## Volume per atom, density and band gap for crystals that contain cadmium

This page gathers volume per atom, density and band gap for 13 crystals that contain cadmium. None of these numbers are measured. They come from r2SCAN calculations run in the unnamed code. The mean atomic mass column is not computed by the method. It is fixed by the formula of each crystal.

| crystal | volume per atom (Å³) | density (g/cm³) | band gap (eV) | mean atomic mass (u) |
|---|---|---|---|---|
| Cd3Hg3Te5S (Pmmm) | 26.94 | 8.264 | 0.0 | 134.1 |
| Mg2CdHg2Te5 (Imm2) | 34.74 | 5.737 | 1.0 | 120.0 |
| Cd5Te2Se3 (R3m) | 31.32 | 5.589 | 0.6 | 105.4 |
| Cd2SbCl (R3m) | 33.28 | 4.766 | 0.0 | 95.5 |
| LaCdNiSi (Cmmm) | 20.50 | 6.847 | 0.0 | 84.5 |
| Zn2Cd4Se5S (Cm) | 26.15 | 5.330 | 1.3 | 83.9 |
| Ga8Cd3 (Immm) | 20.40 | 6.624 | 0.0 | 81.4 |
| CaCd (CsCl type) | 27.81 | 4.553 | 0.0 | 76.2 |
| SrCd2P2 (P-3m1) | 23.99 | 5.183 | 1.2 | 74.9 |
| ZnCdSnO4 (Pmc2_1) | 11.89 | 7.191 | 1.4 | 51.5 |
| In2CdGeO6 (P-6m2) | 13.05 | 6.500 | 0.0 | 51.1 |
| CdSO3 (P2_1/m) | 12.54 | 5.096 | 3.0 | 38.5 |
| KLuCdH6 (P3m1) | 11.10 | 5.527 | 1.4 | 36.9 |

Crystals with a larger volume per atom tend to have a higher mean atomic mass as well, though not in every case. An example that breaks the pattern: Cd2SbCl (volume per atom 33.28 Å³, mean atomic mass 95.5 u) and Cd3Hg3Te5S (volume per atom 26.94 Å³, mean atomic mass 134.1 u). Although the volume per atom of Cd2SbCl is larger, its mean atomic mass is lower. Among these crystals, Mg2CdHg2Te5 has the largest volume per atom (34.74 Å³) and KLuCdH6 the smallest (11.10 Å³). Calculations of this kind do not tell us whether all of these crystals can actually be made. Some of them exist only on paper.